This brief covers 14 crystals of two elements. Their heat capacity at 300 K, longitudinal speed of sound and entropy at 298 K were calculated with PET-OMAD-S, run in UPET 0.3.1.

| crystal | isobaric heat capacity at 300 K (J/(K·mol of atoms)) | longitudinal speed of sound (km/s) | entropy at 298 K (J/(K·mol of atoms)) |
|---|---|---|---|
| LiCl (rock salt) | 24.9 | 5.484 | 29.02 |
| TlPd3 (I4/mmm) | 24.8 | 3.991 | 40.31 |
| TaPd2 (Immm) | 24.4 | 4.743 | 36.07 |
| Cu2Pt (cubic Laves) | 24.3 | 4.459 | 36.68 |
| LiAu3 (Cu3Au type) | 24.3 | 3.337 | 38.61 |
| ZnTe (zinc blende) | 24.2 | 3.750 | 40.81 |
| TaW7 (Im-3m) | 24.0 | 4.731 | 33.90 |
| W3Mo (Fm-3m) | 23.8 | 5.040 | 32.54 |
| LiAg (CsCl type) | 23.6 | 3.254 | 33.56 |
| V2Sn (I4/mmm) | 23.5 | 5.515 | 29.63 |
| V3Mo (Fm-3m) | 23.4 | 5.354 | 28.83 |
| YSi (Cmcm) | 23.0 | 6.061 | 28.07 |
| SiGe (Pmma) | 21.7 | 5.888 | 26.32 |
| ZrO2 (P4_2/nmc) | 19.4 | 6.865 | 18.51 |

Where the entropy at 298 K is higher, the heat capacity at 300 K is mostly higher too. Compare ZnTe with LiCl: the entropy at 298 K is 40.81 J/(K·mol of atoms) against 29.02 J/(K·mol of atoms), so higher for ZnTe, while the heat capacity at 300 K of ZnTe is lower, 24.2 J/(K·mol of atoms) against 24.9 J/(K·mol of atoms).